### Computed minimum direct gap and volume per atom, crystals that contain gallium

The table below lists the minimum direct gap and volume per atom of 9 crystals that contain gallium, which I calculated with PBEsol in Quantum ESPRESSO.

```
crystal         structure  minimum direct gap (eV)  volume per atom (Å³)
Sr3NbGaO7            I4mm                     1.06                  13.4
GaAuS2               R-3m                     1.31                  19.8
GaInAg2O4           P-3m1                     1.24                  13.2
GaCuS2               R-3m                     1.35                  18.9
Ga3In2As3P2            Cm                     0.38                  23.6
AlGa2As3           P6_3mc                     0.70                  22.7
AlGa2InP4           I-42m                     1.49                  21.3
Sc2GaInN4            P2/m                     1.83                  11.1
LiGaC        half-Heusler                     1.92                  10.0
```

I get the largest minimum direct gap for LiGaC, at 1.92 eV, and the smallest minimum direct gap for Ga3In2As3P2, at 0.38 eV. Sorting by volume per atom roughly reverses the order by minimum direct gap, since larger volumes per atom tend to come with smaller minimum direct gaps. An exception is AlGa2InP4: its volume per atom is larger than that of Sr3NbGaO7 (21.3 Å³ against 13.4 Å³), yet its minimum direct gap is larger (1.49 eV against 1.06 eV). Likewise, GaCuS2 does not follow the trend when set against GaInAg2O4: with 18.9 Å³ its volume per atom is larger than the 13.2 Å³ of GaInAg2O4, and still its minimum direct gap is larger (1.35 eV vs. 1.24 eV).

Whether every crystal here can actually be made is not something these calculations show. Some are only known on paper.